Overview of mean nearest-neighbour distance, surface energy and work function in films with (101) faces

For 13 films with (101) faces, we calculated the mean nearest-neighbour distance, surface energy and work function with PBE in Quantum ESPRESSO, and the results are collected below.

<table>
<tr><th>crystal</th><th>crystal structure</th><th>film</th><th>mean nearest-neighbour distance (Å)</th><th>surface energy (J/m²)</th><th>work function (eV)</th></tr>
<tr><td>CuO(101)</td><td>P4_2/mmc</td><td>10.3 Å</td><td>1.8992</td><td>0.59</td><td>5.4</td></tr>
<tr><td>Ca3Cu2Cl2O4(101)</td><td>I4/mmm</td><td>11.5 Å</td><td>2.2169</td><td>0.71</td><td>5.1</td></tr>
<tr><td>Pt2Si(101)</td><td>I4/mmm</td><td>9.9 Å</td><td>2.4179</td><td>1.25</td><td>4.9</td></tr>
<tr><td>CuRh2(101)</td><td>I4/mcm</td><td>5.5 Å</td><td>2.4718</td><td>1.63</td><td>4.9</td></tr>
<tr><td>YCo2B2(101)</td><td>I4/mmm</td><td>6.6 Å</td><td>2.1058</td><td>2.44</td><td>4.8</td></tr>
<tr><td>MoGe2(101)</td><td>I4/mmm</td><td>6.2 Å</td><td>2.6495</td><td>1.60</td><td>4.7</td></tr>
<tr><td>Zn2AlNi3(101)</td><td>P4/mmm</td><td>10.7 Å</td><td>2.4620</td><td>1.79</td><td>4.2</td></tr>
<tr><td>In2Ni(101)</td><td>I4/mcm</td><td>8.4 Å</td><td>2.6397</td><td>0.67</td><td>4.2</td></tr>
<tr><td>KFe2As2(101)</td><td>I4/mmm</td><td>3.6 Å</td><td>2.5429</td><td>0.77</td><td>4.2</td></tr>
<tr><td>BaRu2As2(101)</td><td>I4/mmm</td><td>7.9 Å</td><td>2.6210</td><td>1.20</td><td>4.1</td></tr>
<tr><td>SiGePb4(101)</td><td>P4/mmm</td><td>8.3 Å</td><td>2.9982</td><td>0.34</td><td>3.7</td></tr>
<tr><td>Hf2Ga(101)</td><td>I4/mcm</td><td>10.4 Å</td><td>2.7708</td><td>1.81</td><td>3.7</td></tr>
<tr><td>Ti2Ag(101)</td><td>I4/mmm</td><td>11.4 Å</td><td>2.7823</td><td>1.82</td><td>3.4</td></tr>
</table>

- Crystals with a larger mean nearest-neighbour distance mostly show a smaller work function, with some exceptions.
- One exception is MoGe2(101) against Zn2AlNi3(101): MoGe2(101) has the larger mean nearest-neighbour distance (2.6495 Å against 2.4620 Å), yet its work function is larger, at 4.7 eV compared with 4.2 eV.
- SiGePb4(101) has the largest mean nearest-neighbour distance in the table, at 2.9982 Å, while CuO(101) has the smallest mean nearest-neighbour distance, at 1.8992 Å.